The band gap and ionisation energy of films with (110) faces that contain oxygen

Calculations with PBE0@PBE, carried out in GPAW 26.7.0, provide the band gap and ionisation energy of the 13 films with (110) faces that contain oxygen listed in the table below. The crystal structures used in these calculations had previously been relaxed with PBEsol.

| crystal | crystal structure | film | band gap (eV) | ionisation energy (eV) |
|---|---|---|---|---|
| BaSrO2(110) | P4/mmm | 10.7 Å | 3.93 | 4.6 |
| ZrHfO4(110) | I4_1/a | 3.6 Å | 6.30 | 7.6 |
| Mg2ZnGeO4(110) | – | 8 Å, Ge at the surface | 3.68 | 5.5 |
| Mg2CdO3(110) | I4/mmm | 8.9 Å | 3.61 | 6.1 |
| SiGeO4(110) | C222_1 | 15.0 Å | 6.94 | 10.0 |
| MgZnO2(110) | – | 8 Å, Zn at the surface | 3.77 | 6.3 |
| Ta2O5(110) | Cmmm | 11.0 Å | 4.87 | 8.1 |
| In2Ge2O7(110) | C2/m | 10.5 Å | 4.13 | 9.2 |
| HfSiO4(110) | I4_1/amd | 11.6 Å | 7.16 | 9.6 |
| SiO2(110) | C222_1 | 4.4 Å | 8.13 | 10.1 |
| Cd2As2O7(110) | – | 11 Å, O at the surface | 4.48 | 9.0 |
| MgWO4(110) | I4_1/amd | 4.8 Å | 5.96 | 9.0 |
| ZrSiO4(110) | I4_1/amd | 9.4 Å | 7.15 | 9.5 |

On the whole, the ionisation energy is higher where the band gap is larger. The tendency does not hold for ZrHfO4(110) and In2Ge2O7(110). The band gap is 6.30 eV for ZrHfO4(110) and 4.13 eV for In2Ge2O7(110), but the ionisation energy of ZrHfO4(110), 7.6 eV, is lower than the 9.2 eV of In2Ge2O7(110). The same irregularity appears for BaSrO2(110) relative to Mg2CdO3(110). Here BaSrO2(110) has the larger band gap of the two, with 3.93 eV against 3.61 eV, and yet its ionisation energy is lower, amounting to 4.6 eV as against 6.1 eV for Mg2CdO3(110). The highest ionisation energy in the table belongs to SiO2(110), at 10.1 eV, while the lowest is that of BaSrO2(110), at 4.6 eV. The mean ionisation energy is 9.8 eV for the 4 crystals that contain silicon and 7.3 eV for those that do not.